Calculated outward shift of the neighbours, maximum shift of a host atom and defect formation energy, point defects in crystals that contain indium

For 14 point defects in crystals that contain indium I ran PET-OMAD-S calculations in UPET. The table gives the resulting outward shift of the neighbours, maximum shift of a host atom and defect formation energy.

\begin{tabular}{lrrrrr}
\hline
crystal & crystal structure & defect & mean outward shift of neighbours (Å) & max. shift of a host atom (Å) & defect formation energy (eV) \\
\hline
GaInBiSb & R3m & In vacancy, cell of 27 atoms & -0.548 & 0.6 & 0.9 \\
In3AsP2 & P3m1 & In vacancy (site 4 of 6), cell of 35 atoms & -0.245 & 0.5 & 3.9 \\
InAlN2 & R3m & Al-on-In antisite, cell of 28 atoms & -0.201 & 0.2 & -3.2 \\
Al3InC3 & P-6m2 & Al-on-In antisite, cell of 28 atoms & -0.191 & 0.2 & -0.6 \\
Ga3InSb4 & P-43m & Ga-on-Sb antisite, cell of 32 atoms & -0.188 & 0.3 & 1.2 \\
In5CuSe8 & F-43m & In vacancy (4-fold site), cell of 27 atoms & -0.140 & 0.2 & 2.9 \\
ScAl2InN4 & P2/m & Al-on-In antisite, cell of 32 atoms & -0.130 & 0.2 & -3.0 \\
AlInAsP & R3m & P-on-In antisite, cell of 28 atoms & -0.098 & 0.2 & 1.4 \\
LiHf2InRh4 & R-3m & Rh vacancy (next to 4 Hf, 1 In, 3 Li and 6 Rh), cell of 31 atoms & -0.013 & 0.1 & 2.2 \\
Al3In3Sb5As & Pm & In-on-Sb antisite (site 2 of 5), cell of 24 atoms & -0.009 & 0.1 & 1.4 \\
Y3InP4 & Pm-3m & Y-on-In antisite, cell of 32 atoms & -0.001 & 0.0 & -3.4 \\
GaIn2Sb3 & P3m1 & Sb-on-In antisite (site 1 of 2), +2\% biaxial strain in the (0001) plane, cell of 24 atoms & 0.076 & 0.1 & 0.9 \\
Ga5In3As8 & Amm2 & In-on-As antisite (site 1 of 5), cell of 32 atoms & 0.108 & 0.2 & 2.0 \\
AlInBiAs & Pmm2 & In-on-Al antisite, cell of 32 atoms & 0.141 & 0.2 & 0.1 \\
\hline
\end{tabular}

Crystals with a larger outward shift of the neighbours mostly have a smaller maximum shift of a host atom. One exception: the In-on-Al antisite in AlInBiAs has a larger outward shift of the neighbours than the Rh vacancy in LiHf2InRh4, 0.141 Å against −0.013 Å, but its maximum shift of a host atom is larger, 0.2 Å against 0.1 Å. The outward shift of the neighbours is largest for the In-on-Al antisite in AlInBiAs, with 0.141 Å, and smallest for the In vacancy in GaInBiSb, with −0.548 Å.